The table below gives the change in volume per atom, maximum gap near the Fermi level, distance to the site's neighbours and maximum atomic spin moment for 9 point defects in crystals that contain silicon, all of them calculated with HSE06 in the unnamed plane-wave code.

```json
[
  {"crystal": "SiO2", "crystal structure": "I-42d", "defect": "12.5% Bi", "change in volume (%)": 5.90, "max. gap near the Fermi level (eV)": 4.0, "mean distance to neighbours (Å)": 2.0654, "max. spin moment of an atom (μB)": 0.2},
  {"crystal": "SiN2", "crystal structure": "Pa-3", "defect": "W-doped, cell of 48 atoms", "change in volume (%)": 2.91, "max. gap near the Fermi level (eV)": 2.3, "mean distance to neighbours (Å)": 2.0333, "max. spin moment of an atom (μB)": 1.1},
  {"crystal": "SiC", "crystal structure": "P6_3mc", "defect": "W-doped, cell of 32 atoms", "change in volume (%)": 2.55, "max. gap near the Fermi level (eV)": 1.3, "mean distance to neighbours (Å)": 2.0215, "max. spin moment of an atom (μB)": 0.9},
  {"crystal": "Si2N2O", "crystal structure": "Cmc2_1", "defect": "8.33% Sb", "change in volume (%)": 1.88, "max. gap near the Fermi level (eV)": 2.9, "mean distance to neighbours (Å)": 2.4261, "max. spin moment of an atom (μB)": 0.3},
  {"crystal": "Ni2SiO4", "crystal structure": "spinel", "defect": "As-doped, cell of 56 atoms", "change in volume (%)": 1.57, "max. gap near the Fermi level (eV)": 2.0, "mean distance to neighbours (Å)": 1.8362, "max. spin moment of an atom (μB)": 1.7},
  {"crystal": "CdSiP2", "crystal structure": "I-42d", "defect": "Bi-doped, cell of 40 atoms", "change in volume (%)": 1.29, "max. gap near the Fermi level (eV)": 0.5, "mean distance to neighbours (Å)": 2.7602, "max. spin moment of an atom (μB)": 0.2},
  {"crystal": "Bi2SiO5", "crystal structure": "Cmc2_1", "defect": "Ti-doped, cell of 32 atoms", "change in volume (%)": 0.57, "max. gap near the Fermi level (eV)": 2.4, "mean distance to neighbours (Å)": 2.2057, "max. spin moment of an atom (μB)": 0.8},
  {"crystal": "BaSi2", "crystal structure": "Pnma", "defect": "F-doped, cell of 24 atoms", "change in volume (%)": 0.44, "max. gap near the Fermi level (eV)": 0.6, "mean distance to neighbours (Å)": 2.5745, "max. spin moment of an atom (μB)": 0.2},
  {"crystal": "SiS2", "crystal structure": "I-42d", "defect": "Ga-doped, cell of 24 atoms", "change in volume (%)": 0.35, "max. gap near the Fermi level (eV)": 4.1, "mean distance to neighbours (Å)": 2.2795, "max. spin moment of an atom (μB)": 0.1}
]
```

I observe a general tendency for the distance to the site's neighbours to be smaller in crystals whose maximum atomic spin moment is larger, with some exceptions. An exception is Si2N2O with 8.33% Sb: its maximum atomic spin moment of 0.3 μB is larger than that of SiO2 with 12.5% Bi (0.2 μB), but its distance to the site's neighbours is larger, 2.4261 Å compared with 2.0654 Å. I also find the opposite behaviour for Bi-doped CdSiP2 and Ga-doped SiS2, where the larger maximum atomic spin moment belongs to Bi-doped CdSiP2 (0.2 μB, compared with 0.1 μB for Ga-doped SiS2) but the distance to the site's neighbours of Bi-doped CdSiP2, 2.7602 Å, is larger than the 2.2795 Å obtained for Ga-doped SiS2.